### The elastic constant C11, elastic constant C12 and lattice parameter a of crystals with the fcc structure

The following table summarises calculated elastic constant C11, elastic constant C12 and lattice parameter a for 12 crystals with the fcc structure, obtained with PET-OMat-S in UPET.

| crystal | C11 (GPa) | C12 (GPa) | a (Å) |
|---|---|---|---|
| Cs | 1 | 2.3 | 7.750 |
| Li | 18 | 13.8 | 4.315 |
| Mg | 35 | 23.8 | 4.505 |
| Y | 47 | 29.5 | 5.057 |
| Sb | 47 | 61.5 | 4.785 |
| Er | 52 | 31.7 | 4.955 |
| Si | 53 | 93.3 | 3.882 |
| Ag | 102 | 79.9 | 4.149 |
| Au | 133 | 130.8 | 4.155 |
| Cu | 178 | 128.9 | 3.612 |
| Co | 241 | 132.7 | 3.516 |
| Ru | 428 | 225.9 | 3.810 |

Of the crystals listed, Cs has the largest lattice parameter a (7.750 Å), while the smallest lattice parameter a belongs to Co (3.516 Å). The lattice parameter a and the elastic constant C11 broadly move in opposite directions. Where the lattice parameter a is larger, the elastic constant C11 is usually lower. Comparing Er with Li shows a departure from the tendency: Er has the larger lattice parameter a (4.955 Å versus 4.315 Å) but the higher elastic constant C11 (52 GPa versus 18 GPa). Although the lattice parameter a of Si (3.882 Å) is close to that of Ru (3.810 Å), the elastic constant C11 is 53 GPa for the one and 428 GPa for the other.